# Minimum optical phonon frequency, formation energy, density and maximum zone-centre phonon frequency without LO shift of crystals that contain lithium

The table lists the minimum optical phonon frequency, formation energy, density and maximum zone-centre phonon frequency without LO shift of 14 crystals that contain lithium, calculated with PET-MAD-S 1.6 in UPET 0.3.1.

```
crystal,structure,min. optical phonon at Γ (cm⁻¹),formation energy (eV/atom),density (g/cm³),"max. phonon at Γ, no LO shift (cm⁻¹)"
Li4AuF5,R-3m,12,-2.6425,5.7,593
Li2AgF3,P6_3/mcm,45,-2.4310,4.6,534
LiPF4,P-43m,-239,-2.1717,2.4,512
Li2AgF3,I4/mmm,-200,-2.3358,4.2,473
Li2TaNbS6,R3,81,-1.1459,4.2,460
Li3AgSe2,R-3m,-67,-0.8815,4.5,428
Li2CuP,Heusler,-85,-0.3135,3.7,424
LiCu3Si2,P-3m1,65,0.1733,5.0,402
Li3Sb,P4/mmm,205,-0.5230,3.1,352
LiIn2Cu3,P-3m1,41,0.0739,6.6,314
LiIn2Pt,Heusler,107,-0.5938,10.2,302
LiGa2,P6/mmm,79,-0.2959,4.8,269
LiAg2Sn,Heusler,85,-0.1975,7.8,266
LiAgCl3,R3c,48,-1.1203,3.5,248
```

The formation energy and the maximum zone-centre phonon frequency without LO shift broadly run in opposite directions: crystals with a higher formation energy generally have a lower maximum zone-centre phonon frequency without LO shift. For LiCu3Si2 and LiAgCl3 the order is different: LiCu3Si2 has the higher formation energy (0.1733 eV/atom versus -1.1203 eV/atom), while its maximum zone-centre phonon frequency without LO shift (402 cm⁻¹) is higher than that of LiAgCl3 (248 cm⁻¹). In the table of phonon frequencies, a negative value stands for an imaginary frequency. Any such value means the structure is unstable as given.